Calculated values of band gap and surface energy relative to the bulk and H2 follow for 7 films that contain tin. Method: PBEsol. Program: Quantum ESPRESSO.

```
crystal          crystal structure             film  band gap (eV)  surface energy against bulk and H2 (J/m²)
SnC(110)               zinc blende  7.1 Å, H-capped           2.10                                      −0.24
SiGe3Sn2(11-20)               P3m1  4.2 Å, H-capped           1.69                                       0.30
Si7Sn(010)                    Cmm2  9.5 Å, H-capped           0.54                                       0.38
SiSn3(11-20)                  P3m1  8.8 Å, H-capped           1.12                                       0.31
SiGeSn2(11-20)                 R3m  4.3 Å, H-capped           1.68                                       0.33
GeSn(110)              zinc blende  8.6 Å, H-capped           0.67                                       0.40
Si5Sn(11-20)                  P3m1  5.9 Å, H-capped           1.38                                       0.10
```

The surface energy relative to the bulk and H2 of GeSn(110) is the highest in the set (0.40 J/m²). The surface energy relative to the bulk and H2 of SnC(110) is the lowest (−0.24 J/m²). In most cases, a larger band gap goes with a lower surface energy relative to the bulk and H2. SiGe3Sn2(11-20) and Si5Sn(11-20) go against this. SiGe3Sn2(11-20) has the larger band gap (1.69 eV against 1.38 eV), yet its surface energy relative to the bulk and H2 is higher: 0.30 J/m² against 0.10 J/m².